# Computed formation energy and maximum zone-centre phonon frequency without LO shift of selected crystals that contain strontium

Listed here are 11 crystals that contain strontium with their formation energy and maximum zone-centre phonon frequency without LO shift. I obtained every value from LDA calculations run in the unnamed code.

| crystal | formation energy (eV/atom) | max. phonon at Γ, no LO shift (cm⁻¹) |
|---|---|---|
| BaSrHf2O6 (Fm-3m) | -3.6814 | 863.1 |
| SrCaTi4Sn2O12 (I4/mmm) | -3.0208 | 854.0 |
| SrNbSbS6 (P312) | -0.9130 | 367.6 |
| Sr2TiBiO6 (P4/mmm) | -2.6900 | 777.0 |
| SrTiSnPbO6 (Pmm2) | -2.5924 | 799.3 |
| SrCaSn2O6 (P4/mmm) | -2.4709 | 816.8 |
| SrBiAsO6 (P312) | -1.8529 | 657.0 |
| Sr4ICl7 (Pm) | -2.6621 | 232.0 |
| Sr2HfPbO6 (I4/m) | -2.8568 | 763.2 |
| BaSrTi2O6 (R3m) | -3.5247 | 816.1 |
| SrCaHf2O6 (I-42m) | -3.6779 | 844.2 |

- Of all entries, BaSrHf2O6 shows the highest maximum zone-centre phonon frequency without LO shift (863.1 cm⁻¹) and Sr4ICl7 the lowest (232.0 cm⁻¹).
- On the whole, the maximum zone-centre phonon frequency without LO shift falls as the formation energy rises, though not for every pair.
- SrCaSn2O6 and Sr2HfPbO6 go against this: SrCaSn2O6 has the higher formation energy of the two (-2.4709 eV/atom against -2.8568 eV/atom), yet its maximum zone-centre phonon frequency without LO shift is higher (816.8 cm⁻¹ against 763.2 cm⁻¹).
- There is a further exception in my results. For SrBiAsO6 I obtain a formation energy of -1.8529 eV/atom and a maximum zone-centre phonon frequency without LO shift of 657.0 cm⁻¹, whereas for Sr4ICl7 the values are -2.6621 eV/atom and 232.0 cm⁻¹. So SrBiAsO6 has the higher formation energy, yet its maximum zone-centre phonon frequency without LO shift is higher than that of Sr4ICl7.
- Sr2TiBiO6 and Sr4ICl7 have nearly the same formation energy (-2.6900 eV/atom and -2.6621 eV/atom) but clearly different maximum zone-centre phonon frequency without LO shift (777.0 cm⁻¹ and 232.0 cm⁻¹).